Calculated bulk modulus, maximum zone-centre phonon frequency without LO shift and Debye temperature for a set of crystals of four elements

For 9 crystals of four elements, the bulk modulus, maximum zone-centre phonon frequency without LO shift and Debye temperature given here were obtained from calculations with MACE-MPA-0, performed in MACE.

| crystal | structure | bulk modulus (GPa) | max. phonon at Γ, no LO shift (cm⁻¹) | elastic Debye temperature (K) |
|---|---|---|---|---|
| Al2GaInSb4 | Cm | 48 | 285 | 230.6 |
| La2CrNiO6 | Fm-3m | 191 | 593 | 480.6 |
| Hf2V2WC5 | R-3m | 317 | 643 | 604.8 |
| Sc2AlGa3N6 | P31m | 144 | 676 | 551.3 |
| GaIn2Cu3O6 | C2/m | 122 | 644 | 366.9 |
| Ba3Zr2HfO9 | Cmmm | 153 | 739 | 487.7 |
| ZrHf2SnO8 | C2/m | 240 | 642 | 498.9 |
| SrAl2SnO6 | P4/mmm | 165 | 709 | 461.4 |
| NbCrAlC | P6_3mc | 179 | 539 | 572.3 |

- Crystals with a higher bulk modulus generally have a higher Debye temperature as well, although the relation is not strict.
- La2CrNiO6 and Sc2AlGa3N6 do not follow the tendency. The bulk modulus is 191 GPa for La2CrNiO6 and 144 GPa for Sc2AlGa3N6, so higher for La2CrNiO6, while the Debye temperature of La2CrNiO6 (480.6 K) is lower than that of Sc2AlGa3N6 (551.3 K).
- In the comparison of ZrHf2SnO8 with NbCrAlC, the expected relation is again not observed: ZrHf2SnO8 shows the higher bulk modulus (240 GPa versus 179 GPa), and yet its Debye temperature of 498.9 K is lower than the value of 572.3 K for NbCrAlC.
- The values of the Debye temperature span the interval between 230.6 K, found for Al2GaInSb4, and 604.8 K, found for Hf2V2WC5.
- On average, the Debye temperature is 382.9 K for the 3 crystals that contain gallium and 517.6 K for the others.